**Poisson's ratio and density across crystals of three elements**

For 7 crystals of three elements, the Poisson's ratio and density were calculated with MACE-MPA-0 using MACE, and the results are collected below. The mean atomic mass in the table is not a calculated result. It follows directly from the formula.

```
crystal,Poisson's ratio,density (g/cm³),mean atomic mass (u)
NiPd3Ge4 (Cc),0.34,8.768,84
Zr2SiPb (Pmn2_1),0.28,8.094,104
Fe8Si7Ge (R3),0.22,6.769,45
CdSiO3 (R-3c),0.29,6.580,38
CsNbO3 (P4mm),0.35,4.719,55
Ti2Si3C5 (P3m1),0.30,3.422,24
Na2ClF (P4/mmm),0.24,2.178,25
```

The Poisson's ratio and the mean atomic mass vary largely independently of each other across the table. Of all the crystals listed, CsNbO3 comes out with the highest Poisson's ratio (0.35), while Fe8Si7Ge has the lowest (0.22).